Films with (11-20) faces: density of states near the Fermi level, work function and surface energy

Below you'll find the density of states near the Fermi level, work function and surface energy of 8 films with (11-20) faces. Everything was calculated in Quantum ESPRESSO at the PBEsol level.

| crystal | crystal structure | film | DOS within 0.2 eV of the Fermi level (states/eV per atom) | work function (eV) | surface energy (J/m²) |
|---|---|---|---|---|---|
| ZrAs(11-20) | P6_3/mmc | 3.8 Å | 0.54 | 4.618 | 1.3 |
| Al4NiRu(11-20) | R-3m | 4.0 Å | 0.72 | 4.393 | 1.6 |
| Sb(11-20) | R-3m | 13.0 Å | 0.31 | 4.322 | 0.5 |
| TiW2(11-20) | CdI2 type | 4.4 Å | 1.41 | 4.628 | 3.0 |
| SnPb(11-20) | R-3m | 10.2 Å | 0.55 | 3.820 | 0.4 |
| TaSiC2(11-20) | P6_3mc | 6.4 Å | 0.26 | 4.021 | 2.1 |
| TiNbC(11-20) | P3m1 | 6.1 Å | 0.85 | 3.352 | 3.1 |
| CdPb(11-20) | R-3m | 8.5 Å | 0.56 | 3.861 | 0.5 |

Sorting by work function doesn't put surface energy in any recognisable order here.